This table shows the transverse speed of sound, longitudinal speed of sound and elastic constant C44 of 14 crystals that contain aluminium. None of the values is measured: all were calculated in UPET with PET-OMAD-S.

\begin{tabular}{lrrrr}
\hline
crystal & structure & transverse speed of sound (km/s) & longitudinal speed of sound (km/s) & C44 (GPa) \\
\hline
Al2InN3 & I-4m2 & 4.136 & 7.634 & 113.63 \\
Al5InAsP5 & R3 & 3.506 & 6.442 & 32.17 \\
AlBAs2 & P-4m2 & 3.488 & 6.105 & 63.11 \\
V2Al & I4/mmm & 3.443 & 6.610 & 83.76 \\
LuAl2 & cubic Laves & 2.931 & 4.908 & 54.79 \\
Li2AlPd & F-43m & 2.616 & 5.000 & 47.45 \\
LiAl2Pt & Heusler & 2.545 & 4.928 & 99.41 \\
AlSb & wurtzite & 2.514 & 4.556 & 23.04 \\
YAl2InAs4 & P4/mmm & 2.470 & 4.723 & 16.90 \\
AlIn2As3 & I-4m2 & 2.328 & 4.313 & 36.64 \\
Mg2AlAgSe4 & I-42m & 1.969 & 4.203 & 20.31 \\
AlIn5Sb4As2 & P3m1 & 1.961 & 3.691 & 19.22 \\
AlInBiAs & R3m & 1.880 & 3.554 & 18.28 \\
NaMg2AlTe4 & I-42m & 1.553 & 3.370 & 13.34 \\
\hline
\end{tabular}

The longitudinal speed of sound ranges from 3.370 km/s for NaMg2AlTe4 to 7.634 km/s for Al2InN3. If we compare the longitudinal speed of sound with the transverse speed of sound, we see a general tendency for a higher longitudinal speed of sound to come with a higher transverse speed of sound. We should not read too much into this tendency. For V2Al the longitudinal speed of sound is 6.610 km/s and for Al5InAsP5 it is 6.442 km/s, so V2Al has the higher longitudinal speed of sound. Its transverse speed of sound, however, is lower, at 3.443 km/s against 3.506 km/s.

These results do not establish that each crystal can be made. A few of them exist only as entries on paper.